The table below lists the ionisation energy, electron affinity and band gap of 8 films with (100) faces, all calculated with PBE in GPAW. The geometry of each crystal comes from an earlier relaxation with LDA.

| crystal | crystal structure | film | ionisation energy (eV) | electron affinity (eV) | band gap (eV) |
|---|---|---|---|---|---|
| CO2(100) | P4_12_12 | 4.0 Å | 7.4 | 2.81 | 4.607 |
| TiSnO4(100) | I-4m2 | 7.6 Å | 7.1 | 4.25 | 2.809 |
| Ga2O3(100) | C2/m | 11.8 Å | 6.9 | 4.47 | 2.466 |
| ZrTiO4(100) | I-4m2 | 7.7 Å | 6.7 | 3.62 | 3.087 |
| GaTlSe2(100) | I4/mcm | 7.8 Å | 5.7 | 4.82 | 0.836 |
| GaIn3Te4(100) | I-42m | 4.1 Å | 4.5 | 4.14 | 0.395 |
| In4Se3(100) | Pnnm | 12.1 Å | 4.2 | 4.01 | 0.197 |
| Bi2TeO2(100) | I4/mmm | 7.9 Å | 4.1 | 3.47 | 0.597 |

If we compare the ionisation energy with the band gap, we find that the two rise together for the most part. One exception is TiSnO4(100) compared with ZrTiO4(100). Although the ionisation energy of TiSnO4(100) is higher, at 7.1 eV against 6.7 eV, its band gap of 2.809 eV is smaller than the 3.087 eV of ZrTiO4(100). Averaged over the 5 crystals that contain oxygen, the ionisation energy comes to 6.4 eV. For the remaining crystals the mean is 4.8 eV. Of all the crystals listed, CO2(100) has the highest ionisation energy (7.4 eV) and Bi2TeO2(100) the lowest (4.1 eV).